Table: work function and density of states near the Fermi level of films with (010) faces that contain germanium

Below are the work function and density of states near the Fermi level of 10 films with (010) faces that contain germanium. All values come from LDA calculations run in VASP. Geometries come from a prior relaxation with PBE.

```json
[
  {"crystal": "ScGe(010)", "crystal structure": "Cmcm", "film": "15.2 Å", "work function (eV)": 3.1, "DOS within 0.2 eV of the Fermi level (states/eV per atom)": 0.569},
  {"crystal": "ZrGe(010)", "crystal structure": "Pnma", "film": "7.9 Å", "work function (eV)": 3.8, "DOS within 0.2 eV of the Fermi level (states/eV per atom)": 0.545},
  {"crystal": "WSiGe(010)", "crystal structure": "Pmmn", "film": "12.1 Å", "work function (eV)": 4.7, "DOS within 0.2 eV of the Fermi level (states/eV per atom)": 0.662},
  {"crystal": "W2SiGe3(010)", "crystal structure": "Amm2", "film": "9.4 Å", "work function (eV)": 4.7, "DOS within 0.2 eV of the Fermi level (states/eV per atom)": 0.584},
  {"crystal": "Ni2SiGe(010)", "crystal structure": "P2_1/m", "film": "5.1 Å", "work function (eV)": 4.8, "DOS within 0.2 eV of the Fermi level (states/eV per atom)": 0.536},
  {"crystal": "CoCuSiGe(010)", "crystal structure": "Pmn2_1", "film": "16.9 Å", "work function (eV)": 5.0, "DOS within 0.2 eV of the Fermi level (states/eV per atom)": 0.484},
  {"crystal": "PdPtSiGe(010)", "crystal structure": "Pmc2_1", "film": "18.5 Å", "work function (eV)": 5.0, "DOS within 0.2 eV of the Fermi level (states/eV per atom)": 0.403},
  {"crystal": "NiPtSiGe(010)", "crystal structure": "Pmc2_1", "film": "18.0 Å", "work function (eV)": 5.0, "DOS within 0.2 eV of the Fermi level (states/eV per atom)": 0.410},
  {"crystal": "PtIrGe2(010)", "crystal structure": "Pmc2_1", "film": "18.8 Å", "work function (eV)": 5.1, "DOS within 0.2 eV of the Fermi level (states/eV per atom)": 0.205},
  {"crystal": "Cu2GeSe3(010)", "crystal structure": "Imm2", "film": "5.9 Å", "work function (eV)": 5.2, "DOS within 0.2 eV of the Fermi level (states/eV per atom)": 0.268}
]
```

Ranked by density of states near the Fermi level, the crystals largely fall in the reverse order in work function, but the match is not exact. Compare WSiGe(010) and ScGe(010): the density of states near the Fermi level is 0.662 states/eV per atom for WSiGe(010) and 0.569 states/eV per atom for ScGe(010), so WSiGe(010) has the higher density of states near the Fermi level. Its work function is nevertheless larger, at 4.7 eV against 3.1 eV. The density of states near the Fermi level is almost equal for ZrGe(010) and Ni2SiGe(010), at 0.545 states/eV per atom and 0.536 states/eV per atom. Their work function differs clearly, with 3.8 eV against 4.8 eV.